### Density and bulk modulus of crystals of space group C2/m that contain iridium

The table lists density and bulk modulus for 10 crystals of space group C2/m that contain iridium. All values were calculated with MACE-MPA-0 in MACE 0.3.16.

```
crystal	density (g/cm³)	bulk modulus (GPa)
Pd2RhIr	14.4	237.98
Al4PtIr2	9.2	92.59
Co3Ir2Si10	6.7	177.80
Sc4CoIr7	13.4	212.38
Co6Ir	11.2	214.79
CoIr2Ru	16.6	325.13
Ti2Co3PtIr2	13.1	238.08
V3IrO8	6.2	211.00
Ti2Co3Pt2Ir	13.0	241.34
CoIr	16.2	269.63
```

- Of all entries, CoIr2Ru shows the highest bulk modulus (325.13 GPa) and Al4PtIr2 the lowest (92.59 GPa).
- Density and bulk modulus tend to rise together. A higher density usually comes with a higher bulk modulus.
- Against the trend, Pd2RhIr has a higher density than Ti2Co3Pt2Ir, 14.4 g/cm³ against 13.0 g/cm³, and a bulk modulus that is lower, 237.98 GPa against 241.34 GPa.
- Of the crystals listed, 7 contain cobalt. For them the bulk modulus averages 239.88 GPa. The remaining crystals average 180.52 GPa.